### The volume per atom and minimum direct gap of crystals that contain carbon

What follows is a table of 9 crystals that contain carbon with their volume per atom and minimum direct gap, each value calculated with r2SCAN+rVV10 in the unnamed code. Whether all of these crystals can be made is not something these calculations can tell, and some of them exist only on paper so far.

\begin{tabular}{lrrr}
\hline
crystal & structure & volume per atom (Å³) & minimum direct gap (eV) \\
\hline
CS2 & Pnma & 25.468 & 3.2 \\
ZnH6C2 & P2\_1/c & 9.197 & 4.9 \\
SiPbTeC & R3m & 26.601 & 0.7 \\
Te3H8C16 & P2\_12\_12\_1 & 13.396 & 2.2 \\
H4C9N2O & C2/m & 9.468 & 1.7 \\
Te2C & Pa-3 & 35.265 & 1.5 \\
LiH3CO3 & Pna2\_1 & 9.161 & 5.9 \\
H12C11S & P-1 & 9.030 & 2.8 \\
CdCN2 & R-3m & 13.033 & 2.8 \\
\hline
\end{tabular}

The minimum direct gap tends to move opposite to the volume per atom, in the sense that crystals whose volume per atom is larger mostly have a smaller minimum direct gap. An example that does not follow the pattern is CS2, whose volume per atom of 25.468 Å³ exceeds the 9.468 Å³ of H4C9N2O, while the minimum direct gap of CS2 (3.2 eV) is larger than that of H4C9N2O (1.7 eV). If you separate out the 3 crystals that contain tellurium, their mean minimum direct gap is 1.5 eV, against 3.6 eV for the remaining ones. With a volume per atom of 9.161 Å³, LiH3CO3 is almost level with H12C11S at 9.030 Å³, but the minimum direct gap is 5.9 eV for LiH3CO3 and 2.8 eV for H12C11S.